Calculations with MACE-MPA-0+D3(BJ) in MACE 0.3.16 gave the interlayer binding energy, mean nearest-neighbour distance and layer spacing listed here for 7 sheets that contain indium.

| crystal | form | binding energy of the two layers (J/m²) | mean nearest-neighbour distance (Å) | layer spacing (Å) |
|---|---|---|---|---|
| GaInS2 | turned 180°, S over In | 0.34 | 2.452 | 8.0523 |
| GaInSeS | turned 180°, Se over Ga | 0.33 | 2.524 | 8.1570 |
| InS | parallel, S over S | 0.19 | 2.533 | 8.8287 |
| GaInTeSe | turned 180°, Se over Te | 0.21 | 2.640 | 9.0548 |
| GaInSe2 | turned 180°, Se over Se | 0.16 | 2.583 | 9.2243 |
| InSe | turned 180°, Se over Se | 0.16 | 2.665 | 9.3947 |
| InSbTe2Se | turned 180°, Te over Se | 0.43 | 2.923 | 9.9190 |

The layer spacing and the mean nearest-neighbour distance tend to rise together: a larger layer spacing usually goes with a larger mean nearest-neighbour distance. The tendency does not hold for GaInSe2 and GaInTeSe. Although the layer spacing of GaInSe2, 9.2243 Å, is larger than that of GaInTeSe, 9.0548 Å, its mean nearest-neighbour distance of 2.583 Å is smaller than the 2.640 Å of GaInTeSe. Splitting the table gives a mean layer spacing of 8.3460 Å for the 3 crystals that contain sulfur and 9.3982 Å for all others.